### Reading a table of formation energy, volume per atom and density for crystals that contain phosphorus

Each row of the table is one of 8 crystals that contain phosphorus, and the columns give the formation energy, volume per atom and density. These values were obtained by calculation with r2SCAN in the unnamed plane-wave code.

| crystal | structure | formation energy (eV/atom) | volume per atom (Å³) | density (g/cm³) |
|---|---|---|---|---|
| Al3B3PN5 | Amm2 | −0.433 | 11.0 | 2.71 |
| Ag2AsPN4 | I-4 | 0.172 | 11.9 | 6.60 |
| CsPH2O4 | P2_1/m | −1.959 | 14.5 | 3.29 |
| Ta6As5P | P-62m | −0.697 | 17.1 | 12.07 |
| Ta2NbP3 | P-62c | −0.473 | 17.9 | 8.46 |
| Hf2Si2PI | P4mm | −0.676 | 20.1 | 7.86 |
| AlInAsP | Pmm2 | −0.519 | 24.2 | 4.25 |
| GaIn5As3P3 | P31m | −0.377 | 26.1 | 5.11 |

Knowing the formation energy of a crystal in this table tells you little about its density. Splitting the table helps here. Crystals that contain arsenic, 4 in all, average −0.355 eV/atom in formation energy, and the rest average −0.885 eV/atom. The highest formation energy belongs to Ag2AsPN4 (0.172 eV/atom), the lowest to CsPH2O4 (−1.959 eV/atom).